None of the values below were measured. The electron affinity and band gap of these 13 films with (010) faces were calculated with PBE in CP2K. The structures themselves come from an earlier relaxation with LDA.

| crystal | crystal structure | film | electron affinity (eV) | band gap (eV) |
|---|---|---|---|---|
| MgZnO2(010) | Cm | 6.5 Å | 3.5 | 2.17 |
| Ga3AlN4(010) | Cm | 7.9 Å | 3.6 | 2.09 |
| K2PtS2(010) | Immm | 10.3 Å | 3.8 | 0.23 |
| Sb4Te3Se3(010) | Cm | 6.2 Å | 4.0 | 0.34 |
| TiO2(010) | Pbcn | 10.9 Å | 4.5 | 2.69 |
| Ta2O5(010) | Cmmm | 13.0 Å | 4.5 | 1.06 |
| LiSbSe2(010) | Cm | 11.2 Å | 4.6 | 0.21 |
| Si2GeN4(010) | P2_1/m | 7.4 Å | 4.8 | 1.05 |
| PdPtSe2S2(010) | P2_1/c | 5.6 Å | 4.9 | 0.26 |
| TiZnMoO6(010) | Cm | 5.5 Å | 5.1 | 2.13 |
| ZrTi3O8(010) | Cmmm | 9.8 Å | 5.4 | 1.59 |
| NbAlO4(010) | Cmmm | 9.7 Å | 5.7 | 1.42 |
| TiSiO4(010) | Cmmm | 9.4 Å | 6.8 | 0.58 |

TiSiO4(010) tops the list for electron affinity with 6.8 eV, while MgZnO2(010) comes last with 3.5 eV. Set side by side, the band gaps and electron affinities in the table do not follow each other in any obvious way. For electron affinity, the 4 crystals that contain titanium average 5.5 eV, against 4.4 eV for the others.